### Calculated volume per atom and minimum direct gap for crystals of four elements

The rows hold 10 crystals of four elements. Their volume per atom and minimum direct gap are calculated values, obtained with PBE in VASP 6.6.1.

| crystal | volume per atom (Å³) | minimum direct gap (eV) |
|---|---|---|
| LuTaSi2O8 (I-4) | 9.94 | 3.49 |
| ScAlGaN3 (I4mm) | 10.06 | 0.85 |
| ScPb2SbO6 (Imm2) | 14.02 | 2.92 |
| Ba3Hf2SnO9 (P4/mmm) | 14.78 | 2.62 |
| KAuSeO6 (P312) | 15.40 | 1.47 |
| Ag6WSiO8 (R3) | 15.91 | 0.82 |
| HfGePb2N4 (Cm) | 16.79 | 2.32 |
| Zn2GeP2Br2 (C2) | 25.70 | 0.68 |
| Ba2TaSbS6 (R-3) | 25.89 | 0.69 |
| K5SrCaP3 (I-4m2) | 33.19 | 0.46 |

At the top for volume per atom stands K5SrCaP3, with 33.19 Å³. At the bottom stands LuTaSi2O8, with 9.94 Å³. Crystals with a larger volume per atom tend to have a smaller minimum direct gap. Ba3Hf2SnO9 breaks the tendency. With 14.78 Å³, its volume per atom is larger than the 10.06 Å³ of ScAlGaN3. Its minimum direct gap of 2.62 eV is larger than the 0.85 eV of ScAlGaN3. Of the crystals, 5 contain oxygen. Their mean volume per atom is 14.01 Å³, against 22.33 Å³ for the others.

PBE usually overestimates volumes slightly. The densities are then slightly underestimated.